**Results for crystals of space group I4/mmm: elastic constant C44, shear modulus and elastic constant C11**

We calculated the elastic constant C44, shear modulus and elastic constant C11 of 8 crystals of space group I4/mmm with SevenNet-0, using SevenNet. The results are collected in the table.

| crystal | C44 (GPa) | shear modulus (GPa) | C11 (GPa) |
|---|---|---|---|
| LiAgS | 2.5 | 7.2 | 46 |
| Cd3Br4F2 | 2.7 | 8.0 | 38 |
| Cu4Ag5 | 34.9 | 24.7 | 140 |
| Ce2InO2 | 37.4 | 36.5 | 120 |
| NbMo2 | 37.8 | 34.3 | 281 |
| Nb2W2C3 | 48.8 | 76.8 | 556 |
| Zr4HfC2N3 | 98.7 | 120.7 | 392 |
| Sc4AlN5 | 118.5 | 115.8 | 372 |

The elastic constant C11 ranged from 38 GPa for Cd3Br4F2 to 556 GPa for Nb2W2C3. On the whole, the elastic constant C44 tended to be higher where the elastic constant C11 was higher. Comparing Nb2W2C3 with Sc4AlN5 gave an exception. Nb2W2C3 had a higher elastic constant C11, 556 GPa against 372 GPa, and still an elastic constant C44 that was lower, 48.8 GPa against 118.5 GPa.